This entry gives the calculated mean nearest-neighbour distance and surface energy for 13 films that contain tin, obtained with MACE-MPA-0 in MACE.

<table>
<tr><th>crystal</th><th>crystal structure</th><th>film</th><th>mean nearest-neighbour distance (Å)</th><th>surface energy (J/m²)</th></tr>
<tr><td>Fe3Sn(110)</td><td>Fm-3m</td><td>6.3 Å</td><td>2.574</td><td>1.4</td></tr>
<tr><td>CoNiCuSn(010)</td><td>P2_1/m</td><td>8.6 Å</td><td>2.520</td><td>1.2</td></tr>
<tr><td>Ni2CuSn(001)</td><td>Cmcm</td><td>4.3 Å</td><td>2.527</td><td>1.1</td></tr>
<tr><td>Ni3Sn4(110)</td><td>C2/m</td><td>7.6 Å</td><td>2.575</td><td>1.0</td></tr>
<tr><td>CoSn2(101)</td><td>I4/mcm</td><td>8.2 Å</td><td>2.624</td><td>0.8</td></tr>
<tr><td>MoSn2(0001)</td><td>P6_222</td><td>12.3 Å</td><td>2.821</td><td>0.7</td></tr>
<tr><td>SnSiO4(100)</td><td>I-4</td><td>10.5 Å</td><td>1.705</td><td>0.7</td></tr>
<tr><td>CuAuSn2(001)</td><td>Pnnm</td><td>6.6 Å</td><td>2.708</td><td>0.6</td></tr>
<tr><td>CaSn(010)</td><td>Cmcm</td><td>11.5 Å</td><td>3.147</td><td>0.4</td></tr>
<tr><td>Ba2Sn(010)</td><td>Pnma</td><td>11.1 Å</td><td>3.484</td><td>0.4</td></tr>
<tr><td>AuSn4(001)</td><td>Ccce</td><td>10.0 Å</td><td>2.817</td><td>0.4</td></tr>
<tr><td>CuAuSn8(010)</td><td>C222</td><td>11.6 Å</td><td>2.791</td><td>0.3</td></tr>
<tr><td>GeSnTe2(110)</td><td>P4/mmm</td><td>12.2 Å</td><td>2.870</td><td>0.1</td></tr>
</table>

Fe3Sn(110) shows the highest surface energy in the table, at 1.4 J/m², while GeSnTe2(110) shows the lowest surface energy, at 0.1 J/m². The table shows a tendency for the surface energy to be lower when the mean nearest-neighbour distance is larger. Fe3Sn(110) runs against this trend. Its mean nearest-neighbour distance is larger than that of SnSiO4(100) (2.574 Å against 1.705 Å), yet its surface energy is higher (1.4 J/m² against 0.7 J/m²). Another exception appears with CuAuSn8(010) and MoSn2(0001). Although MoSn2(0001) has the larger mean nearest-neighbour distance, 2.821 Å compared with 2.791 Å for CuAuSn8(010), its surface energy of 0.7 J/m² is higher than that of CuAuSn8(010), which is 0.3 J/m². A similar mean nearest-neighbour distance does not mean a similar surface energy: MoSn2(0001) has 2.821 Å and 0.7 J/m², GeSnTe2(110) has 2.870 Å and 0.1 J/m².